**Sheets that contain platinum and their calculated band gap, interlayer binding energy and layer spacing**

For this numerical experiment the band gap, interlayer binding energy and layer spacing of 9 sheets that contain platinum were calculated with PBE+D3(BJ), using GPAW 26.7.0, and the results are collected in the following table.

| crystal | form | band gap (eV) | binding energy of the two layers (J/m²) | layer spacing (Å) |
|---|---|---|---|---|
| PtSe2 | parallel, Se over a deeper Se | 0.20 | 0.5634 | 4.98 |
| NiPtSe2 | turned 180°, Se over Ni | 0.00 | 0.7046 | 6.40 |
| PtBrCl | parallel, Br over Br | 0.00 | 0.3875 | 5.09 |
| PtTe2 | parallel, Te over a deeper Te | 0.00 | 0.7382 | 5.17 |
| PtSeS | parallel, S over S | 0.34 | 0.5637 | 4.86 |
| PtS2 | parallel, S over a deeper S | 0.75 | 0.5212 | 4.79 |
| PtTeSe | parallel, Te over Te | 0.00 | 0.7207 | 4.99 |
| PtO2 | parallel, O over O | 1.55 | 0.2740 | 4.85 |
| Pt2TeS | parallel, S over Pt | 0.00 | 0.6842 | 6.84 |

The interlayer binding energy spans a range from 0.2740 J/m² for PtO2 up to 0.7382 J/m² for PtTe2. On the whole, the interlayer binding energy is lower where the band gap is larger, even if not every pair of crystals follows this pattern. One pair that departs from this trend is PtSeS and PtBrCl. Although the band gap of PtSeS is larger (0.34 eV compared with 0.00 eV), its interlayer binding energy of 0.5637 J/m² is higher than the 0.3875 J/m² found for PtBrCl. Splitting the table into the 3 crystals that contain tellurium and the rest, we obtain mean interlayer binding energy values of 0.7144 J/m² and 0.5024 J/m², respectively.